# Crystals of space group I4/m: formation energy and volume per atom

The table lists the formation energy and volume per atom of 12 crystals of space group I4/m, which we calculate with PET-OMat-S in UPET. We derive the mean atomic mass from the formula, not from the calculations.

```
crystal   formation energy (eV/atom)  volume per atom (Å³)  mean atomic mass (u)
V5CN4                          −0.94                  8.82                 32.27
Ti5CN4                         −1.62                  9.74                 30.74
Nb4N5                          −1.00                 11.54                 49.07
Hf5CN4                         −1.68                 11.85                 96.05
ZnCu4                          −0.05                 12.22                 63.91
V5S4                           −0.91                 14.16                 42.55
Al4Co                          −0.17                 14.18                 33.37
Sb4N5                           0.76                 15.34                 61.90
Ta5As4                         −0.49                 18.75                133.83
Nb5Se4                         −0.66                 19.22                 86.71
Ag4TeSe5                       −0.04                 22.42                 95.39
Hf5Te4                         −0.65                 24.34                155.87
```

A higher mean atomic mass tends to go with a larger volume per atom in this set. Hf5CN4 and Sb4N5 run against this tendency: Hf5CN4 has the higher mean atomic mass of the two (96.05 u against 61.90 u), yet its volume per atom, 11.85 Å³, is smaller than that of Sb4N5, 15.34 Å³.

A mean atomic mass of 96.05 u for Hf5CN4 and 95.39 u for Ag4TeSe5 puts the two close together, but the volume per atom sets them apart: 11.85 Å³ against 22.42 Å³. Averaged over the 3 crystals that contain carbon, the volume per atom comes to 10.14 Å³, against 16.91 Å³ for the rest. The volume per atom ranges from 8.82 Å³ for V5CN4 to 24.34 Å³ for Hf5Te4.